The table lists the Young's modulus, Poisson's ratio and Debye temperature of 18 crystals of three elements, calculated with MACE-MPA-0 in MACE.

| crystal | Young's modulus (GPa) | Poisson's ratio | elastic Debye temperature (K) |
|---|---|---|---|
| TaAu3S4 (P-43m) | 21 | 0.361 | 117.9 |
| K5Sr2As3 (I4/mmm) | 27 | 0.255 | 196.6 |
| Ag2AuSn (P-6m2) | 36 | 0.410 | 133.4 |
| CuBiO2 (R-3m) | 56 | 0.389 | 215.9 |
| Mg3AsP (Cmme) | 70 | 0.281 | 378.1 |
| TiTa2Ru3 (P-3m1) | 76 | 0.440 | 196.1 |
| PtGeAs (half-Heusler) | 80 | 0.390 | 213.7 |
| LaPtBi (half-Heusler) | 83 | 0.325 | 187.9 |
| GdLuO3 (P-3m1) | 112 | 0.380 | 293.6 |
| Sc2GaCo (P4/mmm) | 120 | 0.273 | 382.6 |
| Ce3ZrO8 (Pm-3m) | 173 | 0.347 | 437.7 |
| CoCu2Pt (P2/m) | 186 | 0.323 | 340.1 |
| Mn2Fe3Co3 (Pmma) | 188 | 0.289 | 438.6 |
| TaSbO5 (P1) | 212 | 0.305 | 489.8 |
| MgHfO3 (R3c) | 227 | 0.267 | 517.3 |
| ScAlO3 (P4/mbm) | 296 | 0.258 | 828.9 |
| Zr4NbN5 (I4/mmm) | 296 | 0.312 | 572.0 |
| CoMoB (P-62m) | 355 | 0.325 | 594.2 |

Of all entries, CoMoB has the highest Young's modulus, at 355 GPa, and TaAu3S4 the lowest, at 21 GPa. On the whole, sorting by Young's modulus also sorts by Debye temperature, with some departures. The tendency fails for LaPtBi and CuBiO2. Although LaPtBi has the higher Young's modulus (83 GPa against 56 GPa), its Debye temperature is lower (187.9 K against 215.9 K). The mean Young's modulus is 59 GPa among the 3 crystals that contain arsenic and 162 GPa among the rest.